For 16 crystals of two elements, the density of states near the Fermi level and Fermi velocity were calculated in PySCF at the LDA level and are listed below. Prior to the calculations, each structure was relaxed with PBEsol. No calculation is behind the mean atomic mass. It is fixed by the formula.

| crystal | mean atomic mass (u) | DOS within 0.2 eV of the Fermi level (states/eV per atom) | mean Fermi velocity (×10⁵ m/s) |
|---|---|---|---|
| BiTe (rock salt) | 168.29 | 0.7 | 12.834 |
| SiSn (NiAs type) | 73.40 | 0.5 | 10.603 |
| AlCu (P4/mmm) | 45.26 | 0.3 | 9.756 |
| NbC (rock salt) | 52.46 | 0.4 | 8.271 |
| CaCd (CsCl type) | 76.24 | 0.6 | 6.911 |
| Re2Si (I4/mmm) | 133.50 | 0.4 | 6.614 |
| BaSi2 (P-3m1) | 64.50 | 0.3 | 5.950 |
| SiC (rock salt) | 20.05 | 0.2 | 5.099 |
| HfSi2 (fluorite) | 78.22 | 0.7 | 4.401 |
| CuRu (WC type) | 82.31 | 1.2 | 3.732 |
| ScPd3 (Cu3Au type) | 91.05 | 0.7 | 3.677 |
| CeN (rock salt) | 77.06 | 1.0 | 2.644 |
| FeO (P4_2/mmc) | 35.92 | 1.0 | 1.581 |
| BaO2 (fluorite) | 56.44 | 3.0 | 1.214 |
| SmY (NiAs type) | 119.63 | 2.9 | 0.986 |
| PrN (rock salt) | 77.46 | 3.1 | 0.498 |

By and large, density of states near the Fermi level decreases as Fermi velocity increases across these crystals. Compare BiTe with SiC. The Fermi velocity of BiTe is higher (12.834 ×10⁵ m/s against 5.099 ×10⁵ m/s), yet its density of states near the Fermi level (0.7 states/eV per atom) is higher than that of SiC (0.2 states/eV per atom).

SiSn and BaSi2 form a further exception. SiSn has the higher Fermi velocity (10.603 ×10⁵ m/s against 5.950 ×10⁵ m/s), yet its density of states near the Fermi level (0.5 states/eV per atom) is higher than that of BaSi2 (0.3 states/eV per atom). Fermi velocity ranges from 0.498 ×10⁵ m/s for PrN up to 12.834 ×10⁵ m/s for BiTe.